# Calculated transverse speed of sound and density of crystals of space group I-4m2

For 8 crystals of space group I-4m2, I calculated the transverse speed of sound and density with MACE-MPA-0 as implemented in MACE. The results are collected in the following table.

```
crystal	transverse speed of sound (km/s)	density (g/cm³)
Al3As2P	3.421	3.2
Al4GaAs3P2	3.327	3.5
Ga5As4P	2.734	4.9
MgAl2Ga	2.371	3.4
SrVNiAs2	2.188	5.8
CeGd2O3	1.868	7.1
CdHgTeSe	1.437	6.4
In3SbN2	1.227	6.4
```

Of the crystals in the table, CeGd2O3 has the highest density (7.1 g/cm³) and Al3As2P the lowest (3.2 g/cm³). As a rule, though with some exceptions, I find a lower transverse speed of sound for crystals whose density is higher.

This does not hold for CeGd2O3 and In3SbN2. Although the density of CeGd2O3 is higher (7.1 g/cm³ compared with 6.4 g/cm³), its transverse speed of sound of 1.868 km/s is higher than the 1.227 km/s of In3SbN2. The mean density is 3.4 g/cm³ among the 3 crystals that contain aluminium and 6.1 g/cm³ among the others.